# Crystals that contain germanium compared by product of resistivity and mean free path, elastic constant C11, Fermi velocity and bulk modulus

We calculated the product of resistivity and mean free path, elastic constant C11, Fermi velocity and bulk modulus of 9 crystals that contain germanium with PBEsol. The calculations used the unnamed code. The table gives the results.

```
crystal           resistivity × mean free path (×10⁻¹⁶ Ω m²)  C11 (GPa)  mean Fermi velocity (×10⁵ m/s)  bulk modulus (GPa)
RuWGe2 (Heusler)                                       6.199        333                             3.6              224.40
WSiGe (I4mm)                                          43.083        385                             5.0              210.75
WMoGe (R3m)                                           14.397        277                             3.4              204.06
TiWGe (I4mm)                                          18.089        310                             3.4              197.70
VSiGe (I4mm)                                          12.262        250                             4.9              164.27
TiMoGe (P3m1)                                         16.706        197                             2.8              155.83
TiTaGe2 (R-3m)                                        13.371        211                             4.1              140.29
HfVGe2 (P4/mmm)                                       14.289        162                             2.5              117.95
SrMgGe (P-6m2)                                        37.889         88                             2.9               36.45
```

For elastic constant C11, WSiGe stands at the top with 385 GPa. SrMgGe stands at the bottom with 88 GPa. The bulk modulus largely follows the elastic constant C11. Crystals with a higher elastic constant C11 mostly show a higher bulk modulus. WSiGe and RuWGe2 go against this trend. The elastic constant C11 of WSiGe is higher (385 GPa against 333 GPa). Yet its bulk modulus is lower: 210.75 GPa against 224.40 GPa. The mean elastic constant C11 is 326 GPa among the 4 crystals that contain tungsten and 182 GPa among the remaining ones.